Calculated mean nearest-neighbour distance and band gap of crystals of space group P6_3mc

The mean nearest-neighbour distance and band gap reported here for 7 crystals of space group P6_3mc are calculated values. I obtained them with PBEsol, as implemented in Quantum ESPRESSO, and list them in the table. The mean atomic mass follows from the formula and does not depend on the calculations.

| crystal | mean atomic mass (u) | mean nearest-neighbour distance (Å) | band gap (eV) |
|---|---|---|---|
| MgScPtSi | 73.11 | 2.6520 | 0.000 |
| MgCd4O5 | 55.39 | 2.1242 | 0.000 |
| Al3BN4 | 18.47 | 1.6998 | 3.388 |
| TiCrAlC | 34.71 | 2.1601 | 0.000 |
| HfC | 95.25 | 2.1755 | 0.000 |
| HgS | 116.33 | 2.5464 | 0.000 |
| Cd2TeS | 96.12 | 2.5991 | 0.000 |

At 2.6520 Å, the mean nearest-neighbour distance of MgScPtSi is the largest in the table. The smallest mean nearest-neighbour distance, 1.6998 Å, belongs to Al3BN4. On the whole, the mean atomic mass rises with the mean nearest-neighbour distance: where the mean nearest-neighbour distance is larger, the mean atomic mass is mostly higher too. This does not hold for MgScPtSi and HgS. Although MgScPtSi has the larger mean nearest-neighbour distance (2.6520 Å against 2.5464 Å), its mean atomic mass (73.11 u) is lower than that of HgS (116.33 u). The crystals TiCrAlC and HfC have nearly the same mean nearest-neighbour distance, 2.1601 Å and 2.1755 Å, yet their mean atomic masses differ clearly, 34.71 u against 95.25 u. As is common for PBEsol, the calculated band gaps are expected to be smaller than measured ones.